Distance to the site's neighbours, maximum atomic spin moment and change in volume per atom across point defects in crystals that contain cobalt

This table covers 13 point defects in crystals that contain cobalt and gives distance to the site's neighbours, maximum atomic spin moment and change in volume per atom for each. The values come from PBEsol calculations run in VASP.

```
crystal      crystal structure                      defect  mean distance to neighbours (Å)  max. spin moment of an atom (μB)  change in volume (%)
AlCo                 NiAs type                      25% In                           2.7195                             0.736                 7.788
TaCo6W                   P-6m2                    8.33% Pt                           2.5683                             0.333                 3.381
Fe3Co4Ni5                 Pmm2                    12.5% Au                           2.5450                             2.809                 2.951
Fe3Co2Ni                P4/mmm                    16.7% Pt                           2.6931                             2.905                 2.924
Fe5Co2NiPt2             P4/mmm                      10% Ag                           2.6769                             3.039                 2.161
Al4CoNi3                  Pmmm                    8.33% Ag                           2.5820                             0.170                 2.130
CoNiPd                    P3m1                    11.1% Ag                           2.6353                             1.834                 1.972
CoPtO2                    R-3m                      25% Cu                           1.9696                             0.631                 1.852
AlCo2Ni                 I4/mmm  Pd-doped, cell of 32 atoms                           2.5510                             1.148                 1.478
CsCoCl3               P6_3/mmc  Cu-doped, cell of 30 atoms                           2.4311                             2.474                 0.215
Fe3Co                     Pmma                    12.5% Ni                           2.4417                             2.625                 0.075
Fe9Co7                   Pm-3m                    5.56% Mn                           2.4325                             2.696                -0.001
Li6CoCl8                 Fm-3m  Zn-doped, cell of 30 atoms                           2.4507                             2.187                -0.053
```

Sort the rows by distance to the site's neighbours, and the change in volume per atom mostly rises along with it. Exceptions exist. Take CoNiPd with 11.1% Ag: its distance to the site's neighbours, 2.6353 Å, is larger than that of Fe3Co4Ni5 with 12.5% Au, 2.5450 Å. Yet its change in volume per atom, 1.972 %, is smaller than that of Fe3Co4Ni5 with 12.5% Au, 2.951 %. AlCo with 25% In and Fe3Co2Ni with 16.7% Pt match in distance to the site's neighbours (2.7195 Å, 2.6931 Å) but not in change in volume per atom (7.788 %, 2.924 %).